Outward shift of the neighbours and maximum shift of a host atom for a set of tellurium vacancies

Listed below are the outward shift of the neighbours and maximum shift of a host atom of 10 tellurium vacancies. All values were obtained from calculations with PET-OMat-S in UPET.

| crystal | crystal structure | defect | mean outward shift of neighbours (Å) | max. shift of a host atom (Å) |
|---|---|---|---|---|
| K2Te | antifluorite | Te vacancy, cell of 23 atoms | 0.1 | 0.1 |
| CdSnPbTe3 | P3m1 | Te vacancy (next to 3 Pb and 3 Sn), cell of 23 atoms | -0.1 | 0.3 |
| KInTe2 | I4/mcm | Te vacancy, cell of 31 atoms | -0.2 | 0.4 |
| GeBiSbTe4 | – | Te vacancy (next to 3 Bi and 3 Ge), sheet, cell of 27 atoms | 0.0 | 0.4 |
| SnPbTe2 | P4/nmm | Te vacancy (next to 5 Pb and 1 Sn), cell of 31 atoms | -0.2 | 0.5 |
| Cd2TeSe | R3m | Te vacancy, −1.2% biaxial strain in the (0001) plane, cell of 27 atoms | -0.4 | 0.8 |
| Ge4Te3Se | Pm | Te vacancy (site 2 of 2), cell of 31 atoms | -0.3 | 0.8 |
| ZnBeTeSe | Pmm2 | Te vacancy, cell of 31 atoms | -0.1 | 0.8 |
| Mg2CdHgTe4 | Cm | Te vacancy (next to 2 Cd and 2 Mg), cell of 31 atoms | -0.1 | 0.9 |
| LiTa2AgTe6 | C2/m | Te vacancy (next to 2 Li, 3 Ta and 7 Te), cell of 29 atoms | 0.1 | 1.0 |

For the 3 crystals that contain selenium, the mean outward shift of the neighbours is -0.3 Å. For the remaining crystals it is -0.1 Å. In this set of crystals, the maximum shift of a host atom shows no clear dependence on the outward shift of the neighbours.